All values in the table are calculated. They cover the mean nearest-neighbour distance and surface energy of 13 films that contain zirconium and come from PET-MAD-S 1.6 runs in UPET.

\begin{tabular}{lrrrr}
\hline
crystal & crystal structure & film & mean nearest-neighbour distance (Å) & surface energy (J/m²) \\
\hline
ZrSb(001) & P2\_13 & 5.6 Å & 2.91 & 0.45 \\
Zr2Hf3N5(100) & C2/m & 9.3 Å & 2.15 & 2.62 \\
MgZr2TiBi2(100) & Immm & 6.3 Å & 2.91 & 1.08 \\
LuZrAu4(100) & C2/m & 8.9 Å & 2.88 & 1.47 \\
ZrHfO4(010) & Pmmn & 7.2 Å & 2.02 & 1.23 \\
Zr2Rh(101) & I4/mcm & 8.4 Å & 2.66 & 1.87 \\
ZrGa3(100) & I4/mmm & 10.0 Å & 2.72 & 1.40 \\
MgZrSb2(11-20) & R-3m & 6.0 Å & 2.89 & 0.96 \\
ZrTa2(100) & I4/mmm & 8.4 Å & 2.77 & 2.27 \\
Zr4CN(010) & Cmmm & 7.7 Å & 2.25 & 2.16 \\
Zr2SiGe(100) & Pmn2\_1 & 9.6 Å & 2.61 & 1.77 \\
ZrHf3N4(11-20) & R-3m & 6.4 Å & 2.15 & 2.83 \\
ZrTaN2(010) & C2/m & 7.6 Å & 2.13 & 2.56 \\
\hline
\end{tabular}

On the whole, the surface energy is lower where the mean nearest-neighbour distance is larger. Compare ZrTa2(100) and ZrHfO4(010): 2.77 Å against 2.02 Å for the mean nearest-neighbour distance, but 2.27 J/m² against 1.23 J/m² for the surface energy, so the surface energy of ZrTa2(100) is higher despite its larger mean nearest-neighbour distance.